I ran PBE calculations in the unnamed plane-wave code for 12 crystals of three elements, and the table gives the resulting density and volume per atom. The mean atomic mass is not a result of the calculations. It follows directly from the formula. The densities from PBE are usually slightly too low, since its volumes are slightly larger than measured.

| crystal | structure | mean atomic mass (u) | density (g/cm³) | volume per atom (Å³) |
|---|---|---|---|---|
| Sn2As2Te | P6/mmm | 103.0 | 5.85 | 29.24 |
| Al3Pd2Si | P6/mmm | 53.6 | 3.15 | 28.28 |
| TiMoSe4 | P-43m | 76.6 | 4.57 | 27.81 |
| Al3Bi2O | Amm2 | 85.8 | 5.97 | 23.88 |
| Zr2Zn2N | P-3m1 | 65.4 | 6.63 | 16.39 |
| SrBe4Cd | F-43m | 39.3 | 4.25 | 15.36 |
| Ti3NiSi4 | Pmm2 | 39.3 | 4.56 | 14.31 |
| ZnCd5O6 | P4/mmm | 60.3 | 7.67 | 13.06 |
| Zr2PdN4 | I4/mmm | 49.3 | 6.94 | 11.78 |
| Zr2AlN3 | I4/mmm | 41.9 | 6.23 | 11.17 |
| Ti16N15O | Im-3m | 31.0 | 5.36 | 9.61 |
| Al2BN3 | I-4m2 | 17.8 | 3.29 | 8.99 |

At the upper end of the volume per atom values is Sn2As2Te with 29.24 Å³. At the lower end is Al2BN3 with 8.99 Å³. Crystals with a larger volume per atom tend to have a higher mean atomic mass as well, although the trend is not strict. One departure from the trend: SrBe4Cd has a larger volume per atom than Zr2PdN4 (15.36 Å³ versus 11.78 Å³), while its mean atomic mass is lower (39.3 u versus 49.3 u). A mean volume per atom of 11.59 Å³ is found for the 5 crystals that contain nitrogen, compared with 21.71 Å³ for the remainder.